# Calculated minimum direct gap, ionisation energy and electron affinity of films that contain selenium

Values of minimum direct gap, ionisation energy and electron affinity are given for 10 films that contain selenium. They were obtained from PBE calculations run in SIESTA. Before the calculations reported here, each structure was relaxed using PBEsol.

| crystal | crystal structure | film | minimum direct gap (eV) | ionisation energy (eV) | electron affinity (eV) |
|---|---|---|---|---|---|
| Zn2SeS(010) | Cm | 3.9 Å | 3.2 | 5.837 | 2.603 |
| Cd5TeSeS3(11-20) | R3m | 6.4 Å | 1.8 | 5.483 | 3.657 |
| Pb4Se3S(110) | P4/mmm | 15.1 Å | 0.7 | 4.352 | 3.636 |
| Pb2SeS(11-20) | R-3m | 4.2 Å | 1.9 | 4.616 | 2.937 |
| Pb3Te2Se(001) | Immm | 20.1 Å | 0.4 | 4.428 | 4.263 |
| Na2Li2TeSe(11-20) | R3m | 7.1 Å | 2.3 | 4.404 | 2.057 |
| Pb5SeS4(11-20) | R-3m | 4.2 Å | 1.7 | 4.668 | 2.925 |
| CdCu2GeSe4(100) | I-42m | 8.6 Å | 0.7 | 5.291 | 4.610 |
| PdPtSe4(010) | P2_1/c | 5.9 Å | 1.1 | 5.229 | 4.241 |
| Ga2Se3(010) | Cc | 5.8 Å | 1.7 | 5.420 | 3.978 |

Crystals with a larger electron affinity tend to have a smaller minimum direct gap. A deviation: Ga2Se3(010) has electron affinity 3.978 eV and minimum direct gap 1.7 eV, while Pb4Se3S(110) has electron affinity 3.636 eV and minimum direct gap 0.7 eV. Although the electron affinity of Ga2Se3(010) is larger, its minimum direct gap is larger.